### Calculated formation energy, elastic constant C11 and elastic constant C13 of crystals of three elements

For each of 12 crystals of three elements, the table shows the formation energy, elastic constant C11 and elastic constant C13. These are calculated values (PET-OMAD-S, UPET).

| crystal | formation energy (eV/atom) | C11 (GPa) | C13 (GPa) |
|---|---|---|---|
| Tl2TeS4 (I4/m) | -0.067 | 31.2 | -6.41 |
| K3Cu3Sb2 (R-3m) | -0.176 | 35.5 | 13.56 |
| RbCdSb (P4/nmm) | -0.386 | 42.4 | 12.89 |
| KGeSb (P6_3mc) | -0.268 | 48.1 | 17.68 |
| Mg2ZnTe3 (I-4m2) | -0.673 | 61.3 | 32.67 |
| Ag3BrCl2 (I4/mmm) | -0.398 | 64.2 | 42.93 |
| GePb5C4 (P3m1) | 1.308 | 113.8 | 51.37 |
| TiTaCu2 (P-6m2) | 0.172 | 150.1 | 109.78 |
| Ti2NbAl5 (P4/mmm) | -0.361 | 172.2 | 65.46 |
| Ti2CuAu (P4mm) | -0.331 | 184.9 | 105.09 |
| Zr2Hf2N3 (R3m) | -1.697 | 354.3 | 116.23 |
| Ti3Nb2N5 (I4/mmm) | -1.651 | 474.1 | 130.28 |

Crystals with a higher elastic constant C11 tend to have a higher elastic constant C13 as well. RbCdSb and K3Cu3Sb2 run the other way. The elastic constant C11 of RbCdSb, at 42.4 GPa, is higher than the 35.5 GPa of K3Cu3Sb2, yet the elastic constant C13 of RbCdSb is lower, at 12.89 GPa against 13.56 GPa. The 4 crystals that contain titanium have a mean elastic constant C11 of 245.3 GPa, the rest one of 93.8 GPa.